## Mean nearest-neighbour distance and density of crystals that contain rhenium

Below are mean nearest-neighbour distance and density for 8 crystals that contain rhenium. They come from calculations with r2SCAN, carried out in VASP. The mean atomic mass column comes from the formulas, not from the calculations.

```
crystal    structure  mean nearest-neighbour distance (Å)  mean atomic mass (u)  density (g/cm³)
TaReWP3           Cm                                 2.44                   107           12.126
Sr2LiReO6      Fm-3m                                 2.08                    46            6.345
ReW3O12           Cm                                 1.82                    58            6.998
ScRe2       P6_3/mmc                                 2.73                   139           13.483
ReW2TeO12       Pmmm                                 1.88                    55            6.700
CrReO6        P4/mmm                                 1.84                    42            5.522
ReW2O9         P-3m1                                 1.88                    58            7.077
TaReW           Amm2                                 2.74                   184           18.903
```

The largest mean nearest-neighbour distance in the table belongs to TaReW (2.74 Å), the smallest to ReW3O12 (1.82 Å). Crystals with a higher density tend to have a larger mean nearest-neighbour distance as well, though not in every case. Compare ReW3O12 and Sr2LiReO6: density 6.998 g/cm³ and 6.345 g/cm³, mean nearest-neighbour distance 1.82 Å and 2.08 Å. Here the crystal with the higher density has the smaller mean nearest-neighbour distance, against the trend. Whether all of these crystals can be made is not something these calculations can tell. Some exist only on paper.